Listed here are 10 boron-doped crystals that contain nitrogen with their gap between filled and empty levels and change in volume per atom. The values were calculated with r2SCAN, using VASP 6.6.1.

| crystal | crystal structure | defect | gap between filled and empty levels (eV) | change in volume (%) |
|---|---|---|---|---|
| Ge2SiN4 | R3m | B-doped, cell of 28 atoms | 0.000 | −1.9 |
| SiGe5N8 | R-3m | B-doped, cell of 28 atoms | 0.000 | −3.3 |
| MgSiN2 | Pna2_1 | B-doped, cell of 32 atoms | 0.000 | −1.9 |
| Si3Sn3N8 | Pm | B-doped, cell of 28 atoms | 0.000 | −2.6 |
| Si5SnN8 | Pm | B-doped, cell of 28 atoms | 0.266 | −2.5 |
| Zn4Si3GeN8 | P-4 | B-doped, cell of 32 atoms | 0.000 | −3.2 |
| Si2N2O | Cmc2_1 | B-doped, cell of 30 atoms | 0.205 | −2.4 |
| GaN | zinc blende | B-doped, cell of 32 atoms | 2.291 | −3.7 |
| ScAl2N3 | Immm | B-doped, cell of 30 atoms | 1.860 | 0.7 |
| Ga3AlN4 | P-43m | B-doped, cell of 32 atoms | 2.822 | −3.1 |

Splitting the table gives a mean gap between filled and empty levels of 0.067 eV for the 7 crystals that contain silicon and of 2.324 eV for all others. The change in volume per atom and the gap between filled and empty levels show no clear relation in this table.